**Calculated distance to the site's neighbours and change in volume per atom for point defects in crystals that contain cobalt**

Calculated values of the distance to the site's neighbours and change in volume per atom for 9 point defects in crystals that contain cobalt are collected in the table. The calculations used SevenNet-l3i5 in SevenNet.

| crystal | crystal structure | defect | mean distance to neighbours (Å) | change in volume (%) |
|---|---|---|---|---|
| Al7Co | P2/m | 3.57% Ge | 2.8922 | 0.654 |
| CoRu | P3m1 | 6.25% Fe | 2.6187 | 0.012 |
| LaCo2Ge2 | I4/mmm | Gd-doped, cell of 25 atoms | 3.2277 | −1.316 |
| CoRh | WC type | 5.56% Ni, +2% biaxial strain in the (0001) plane | 2.6212 | 0.049 |
| Co | fcc | 12.5% Ni | 2.4847 | −0.838 |
| Nb3Co3Si2Ge | P-6 | 25% Ga | 2.5951 | 0.658 |
| MnAlCo2 | Heusler | 12.5% Ni | 2.5154 | 0.748 |
| Co3S4 | Fd-3m | 6.25% Te | 2.4653 | 2.652 |
| AlCoCu | half-Heusler | In-doped, cell of 24 atoms | 2.4706 | 1.926 |

Co3S4 with 6.25% Te has the largest change in volume per atom in the table, 2.652 %, and Gd-doped LaCo2Ge2 the smallest, −1.316 %. In most cases, a crystal with a larger distance to the site's neighbours has a smaller change in volume per atom. The tendency does not hold for Al7Co with 3.57% Ge and Co with 12.5% Ni: Al7Co with 3.57% Ge has the larger distance to the site's neighbours, 2.8922 Å against 2.4847 Å, but a larger change in volume per atom, 0.654 % against −0.838 %. Similar distance to the site's neighbours does not mean similar change in volume per atom. For Co with 12.5% Ni and Co3S4 with 6.25% Te the distance to the site's neighbours is 2.4847 Å and 2.4653 Å, the change in volume per atom −0.838 % and 2.652 %.